The volume per atom and net spin moment per atom shown below were not measured but calculated, with PBE in VASP, for 8 crystals of three elements.

| crystal | structure | volume per atom (Å³) | net moment per atom (μB) |
|---|---|---|---|
| ScMnB4 | Pbam | 8.76 | 0.142 |
| Fe4Co3Ni | Cmmm | 11.50 | 2.120 |
| FeNi2Ir | Pmm2 | 12.13 | 1.046 |
| LaCo8Si5 | I4/mcm | 12.46 | 0.168 |
| V7Ru6P8 | P6/m | 13.38 | 0.054 |
| HfFeSi | Pnma | 14.54 | 0.000 |
| Y3MnRh5 | R-3 | 18.05 | 0.000 |
| BaAl9Fe2 | P6/mmm | 18.21 | 0.000 |

In most cases, the crystal with the larger volume per atom of a pair is also the one whose net spin moment per atom is smaller, so one property tends to fall as the other rises. An exception can be found in FeNi2Ir and ScMnB4. With 12.13 Å³, FeNi2Ir has a larger volume per atom than ScMnB4 with 8.76 Å³, yet its net spin moment per atom (1.046 μB) is larger than the net spin moment per atom of ScMnB4 (0.142 μB). Averaged over the 4 crystals that contain iron, the net spin moment per atom is 0.792 μB. For all the other crystals, the average is 0.091 μB.

Keep in mind that PBE tends to overestimate volumes a little, which makes the densities come out slightly too low.